**Table of density, net spin moment per atom and mean nearest-neighbour distance for crystals of space group Fm-3m**

This table holds calculated density, net spin moment per atom and mean nearest-neighbour distance for 14 crystals of space group Fm-3m. I ran the calculations in GPAW 26.7.0 at the r2SCAN level.

```json
[
  {"crystal": "Cd6Mo", "density (g/cm³)": 8.556, "net moment per atom (μB)": 0.0, "mean nearest-neighbour distance (Å)": 2.979},
  {"crystal": "HfFeIr6", "density (g/cm³)": 19.597, "net moment per atom (μB)": 0.4, "mean nearest-neighbour distance (Å)": 2.750},
  {"crystal": "Cs2NaVCl6", "density (g/cm³)": 3.327, "net moment per atom (μB)": 0.2, "mean nearest-neighbour distance (Å)": 2.688},
  {"crystal": "TaFe3", "density (g/cm³)": 11.066, "net moment per atom (μB)": 1.5, "mean nearest-neighbour distance (Å)": 2.570},
  {"crystal": "Rb2NaCoF6", "density (g/cm³)": 4.102, "net moment per atom (μB)": 0.4, "mean nearest-neighbour distance (Å)": 2.172},
  {"crystal": "Ba2WMoO6", "density (g/cm³)": 7.964, "net moment per atom (μB)": 0.2, "mean nearest-neighbour distance (Å)": 2.165},
  {"crystal": "Cs2CoF6", "density (g/cm³)": 4.131, "net moment per atom (μB)": 0.6, "mean nearest-neighbour distance (Å)": 2.152},
  {"crystal": "Ba2MnMoO6", "density (g/cm³)": 6.271, "net moment per atom (μB)": 0.5, "mean nearest-neighbour distance (Å)": 2.146},
  {"crystal": "Ba2CoWO6", "density (g/cm³)": 7.668, "net moment per atom (μB)": 0.3, "mean nearest-neighbour distance (Å)": 2.138},
  {"crystal": "Ba2CoMoO6", "density (g/cm³)": 6.640, "net moment per atom (μB)": 0.3, "mean nearest-neighbour distance (Å)": 2.134},
  {"crystal": "Rb2CoF6", "density (g/cm³)": 3.802, "net moment per atom (μB)": 0.6, "mean nearest-neighbour distance (Å)": 2.111},
  {"crystal": "Sr2CuWO6", "density (g/cm³)": 6.924, "net moment per atom (μB)": 0.1, "mean nearest-neighbour distance (Å)": 2.103},
  {"crystal": "Ca2CoWO6", "density (g/cm³)": 5.897, "net moment per atom (μB)": 0.3, "mean nearest-neighbour distance (Å)": 2.082},
  {"crystal": "In2Co6CN", "density (g/cm³)": 8.948, "net moment per atom (μB)": 0.7, "mean nearest-neighbour distance (Å)": 2.077}
]
```

In these data the mean nearest-neighbour distance shows no clear dependence on the net spin moment per atom. The net spin moment per atom of TaFe3, 1.5 μB, is the largest in the table, and that of Cd6Mo, 0.0 μB, is the smallest.